We calculate the elastic constant C44 and Debye temperature of 13 crystals of space group F-43m with PET-MAD-S 1.6, using UPET 0.3.1, and collect the results in the table below. The formula alone fixes the mean atomic mass, so this column does not come from the calculations.

\begin{tabular}{lrrr}
\hline
crystal & C44 (GPa) & elastic Debye temperature (K) & mean atomic mass (u) \\
\hline
ScTiIr4 & 108.5 & 332 & 144 \\
HfTiAl4 & 92.5 & 531 & 56 \\
TiAlIrW & 91.2 & 279 & 113 \\
TiCu4Ag & 78.9 & 385 & 68 \\
TiCu4Pt & 73.5 & 370 & 83 \\
Zn4SO7 & 55.5 & 390 & 34 \\
LuYAuOs & 47.0 & 204 & 163 \\
LuYCuOs & 42.8 & 228 & 129 \\
LuYAgOs & 38.4 & 213 & 140 \\
In5AuS8 & 33.2 & 238 & 73 \\
CsKTeCl6 & 8.6 & 160 & 57 \\
CsNaGeH6 & 6.7 & 165 & 26 \\
KMg2Ga & 3.9 & 140 & 39 \\
\hline
\end{tabular}

The elastic constant C44 is highest for ScTiIr4, at 108.5 GPa, and lowest for KMg2Ga, at 3.9 GPa. Sort the table by Debye temperature, and the elastic constant C44 mostly increases along with it. The tendency breaks for Zn4SO7 and ScTiIr4. With 390 K against 332 K, the Debye temperature of Zn4SO7 is higher, yet its elastic constant C44 (55.5 GPa) is lower than that of ScTiIr4 (108.5 GPa).